For this table we took 6 crystals of three elements and ran PBE calculations in the unnamed plane-wave code to get their volume per atom and cohesive energy.

```
crystal,structure,volume per atom (Å³),cohesive energy (eV/atom)
HfSiO4,I4_1/amd,11.1,7.05
ZrSiO,P4/nmm,13.4,6.41
LiGeN,P6_3mc,12.4,3.83
ZnSnP2,I-42d,23.2,3.02
GeSb2Te4,R-3m,30.5,2.68
In3SbTe2,Immm,30.2,2.63
```

On the whole, cohesive energy and volume per atom pulled in opposite directions here. Where the cohesive energy was higher, the volume per atom was mostly smaller. An exception we marked was ZrSiO. Its cohesive energy of 6.41 eV/atom was higher than the 3.83 eV/atom of LiGeN, but its volume per atom of 13.4 Å³ came out larger than the 12.4 Å³ of LiGeN. For cohesive energy, the range ran from 2.63 eV/atom for In3SbTe2 up to 7.05 eV/atom for HfSiO4.